Computed elastic constant C12, volume per atom and density across elemental crystals

This table collects 7 elemental crystals. Their elastic constant C12, volume per atom and density were calculated with Quantum ESPRESSO 7.5 at the AM05 level.

| crystal | structure | C12 (GPa) | volume per atom (Å³) | density (g/cm³) |
|---|---|---|---|---|
| Ir | fcc | 261 | 13.97 | 22.852 |
| Ru | fcc | 259 | 13.29 | 12.630 |
| Pt | fcc | 257 | 14.93 | 21.698 |
| Rh | fcc | 211 | 13.48 | 12.681 |
| Hf | fcc | 89 | 21.60 | 13.721 |
| In | bcc | 44 | 25.83 | 7.382 |
| Te | P3_121 | 10 | 32.22 | 6.577 |

As a rule of thumb for this set, the larger the volume per atom, the lower the elastic constant C12, with some exceptions. The trend does not hold for Ir and Ru. Ir has a larger volume per atom than Ru (13.97 Å³ and 13.29 Å³). Its elastic constant C12 of 261 GPa is still higher than the 259 GPa of Ru. At the upper end of the volume per atom range is Te, with 32.22 Å³. At the lower end is Ru, with 13.29 Å³.